## Crystals of three elements: volume per atom, transverse speed of sound and longitudinal speed of sound

Take 19 crystals of three elements. Their volume per atom, transverse speed of sound and longitudinal speed of sound were worked out with MACE-MPA-0 in MACE, and that is what the table shows.

```
crystal            volume per atom (Å³)  transverse speed of sound (km/s)  longitudinal speed of sound (km/s)
La8SnPb5 (I-4)                   34.430                               1.7                                 2.9
Ga2In5Sb7 (R3m)                  34.311                               1.9                                 3.5
Rb4VS4 (P-43m)                   32.525                               1.2                                 2.2
LaYSe3 (P3m1)                    28.912                               1.5                                 3.6
Si3GeSn (R3m)                    23.764                               2.9                                 5.5
Y2Ga5In (I4/mmm)                 20.644                               2.4                                 4.2
KNaH2 (P4/mmm)                   18.702                               3.2                                 5.2
ZnCS3 (R-3c)                     17.680                               2.3                                 5.1
Hf2VRh (I4_1/amd)                17.606                               2.1                                 4.2
CoCu2Ag (P6/mmm)                 16.629                               2.2                                 4.3
TaW2Mo (P2/m)                    16.487                               2.7                                 5.5
ScIn3O6 (Pc)                     12.500                               3.3                                 6.3
HfCo3Si4 (Pm)                    12.441                               2.8                                 5.7
AlP3O9 (Cc)                      12.196                               4.6                                 7.3
Mn2Fe3Co3 (Pmmm)                 11.578                               3.1                                 5.6
Zn3Ni12Ge (Im-3m)                11.434                               2.7                                 5.3
Ta5WN6 (C2/m)                    10.725                               3.2                                 6.4
GeC3O8 (C2)                       9.413                               4.4                                 6.8
Ge2B12C (Cm)                      9.384                               4.5                                 8.1
```

There is a tendency here: where the transverse speed of sound is higher, the longitudinal speed of sound is usually higher too. Compare KNaH2 with HfCo3Si4. The transverse speed of sound is higher for KNaH2 (3.2 km/s against 2.8 km/s), but the longitudinal speed of sound of KNaH2 is lower (5.2 km/s against 5.7 km/s). If you split the table, the 3 crystals that contain oxygen come to a mean longitudinal speed of sound of 6.8 km/s, and the rest to 4.8 km/s.